The 12 crystals of space group Cmmm below are listed with their minimum optical phonon frequency and maximum zone-centre phonon frequency without LO shift, computed by PET-OMAD-S in UPET 0.3.1. The mean atomic mass is not a calculated result. It follows from the chemical formula.

| crystal | mean atomic mass (u) | min. optical phonon at Γ (cm⁻¹) | max. phonon at Γ, no LO shift (cm⁻¹) |
|---|---|---|---|
| NbSbTe4 | 121 | -75.0 | 188.35 |
| TaNbMo2 | 116 | 87.3 | 229.50 |
| TaWGe4 | 109 | 117.4 | 233.99 |
| SrHfCu8Ge2 | 77 | 56.0 | 311.48 |
| TiAl2 | 34 | 213.3 | 345.64 |
| Ta4Si3Ge | 110 | -93.8 | 390.89 |
| WMoSi4 | 65 | 182.1 | 419.58 |
| MgZnO2 | 30 | 67.0 | 584.07 |
| Sc7BN8 | 27 | -590.2 | 694.29 |
| RuSiO4 | 32 | 86.2 | 865.24 |
| ReWO6 | 58 | 20.9 | 986.25 |
| W3H8 | 51 | -910.0 | 2372.87 |

A higher maximum zone-centre phonon frequency without LO shift mostly goes with a lower mean atomic mass in these crystals. An exception is ReWO6: its maximum zone-centre phonon frequency without LO shift is higher than that of MgZnO2 (986.25 cm⁻¹ against 584.07 cm⁻¹), yet its mean atomic mass is higher (58 u against 30 u). Another exception concerns W3H8 and Sc7BN8. Although W3H8 has a higher maximum zone-centre phonon frequency without LO shift than Sc7BN8 (2372.87 cm⁻¹ against 694.29 cm⁻¹), its mean atomic mass is higher: 51 u against 27 u. Of the crystals listed, W3H8 has the highest maximum zone-centre phonon frequency without LO shift (2372.87 cm⁻¹) and NbSbTe4 the lowest (188.35 cm⁻¹). A negative value in the phonon table stands for an imaginary frequency. The presence of an imaginary frequency means the structure is not stable as given.